We calculated the mean nearest-neighbour distance and density of 17 crystals of space group R3m that contain germanium with MACE-MPA-0, using MACE, and the results are collected in the following table. Unlike the other columns, the mean atomic mass is determined by the formula alone and is not a result of the calculations.

| crystal | mean nearest-neighbour distance (Å) | mean atomic mass (u) | density (g/cm³) |
|---|---|---|---|
| GeSnTeSe | 2.85 | 99 | 5.77 |
| GeSnSb2 | 2.81 | 109 | 5.52 |
| Ge4SeS3 | 2.56 | 58 | 4.44 |
| Ge3Sn | 2.52 | 84 | 5.34 |
| Ge4TeS3 | 2.49 | 64 | 4.19 |
| Si4Ge5Pb | 2.45 | 68 | 4.82 |
| Si5Ge4Sn | 2.44 | 55 | 3.99 |
| SiGe3 | 2.42 | 61 | 4.54 |
| TiCoSi2Ge2 | 2.40 | 51 | 5.50 |
| Ti4Co7Si3Ge3 | 2.40 | 53 | 6.97 |
| Si3Ge2 | 2.39 | 46 | 3.54 |
| BeGeAs2 | 2.32 | 58 | 4.74 |
| HfSi4Ge4C | 2.27 | 59 | 5.12 |
| Si5Ge4C | 2.26 | 44 | 3.76 |
| NbSi4Ge4C | 2.26 | 51 | 4.36 |
| BeGeP2 | 2.21 | 36 | 3.36 |
| Ti2GeSnO8 | 1.79 | 35 | 2.28 |

The mean nearest-neighbour distance ranges from 1.79 Å for Ti2GeSnO8 to 2.85 Å for GeSnTeSe. There is a tendency for the mean atomic mass to increase along with the mean nearest-neighbour distance: crystals with a larger mean nearest-neighbour distance mostly have a higher mean atomic mass. An exception is TiCoSi2Ge2: its mean nearest-neighbour distance (2.40 Å) is larger than that of HfSi4Ge4C (2.27 Å), yet its mean atomic mass (51 u) is lower than that of HfSi4Ge4C (59 u).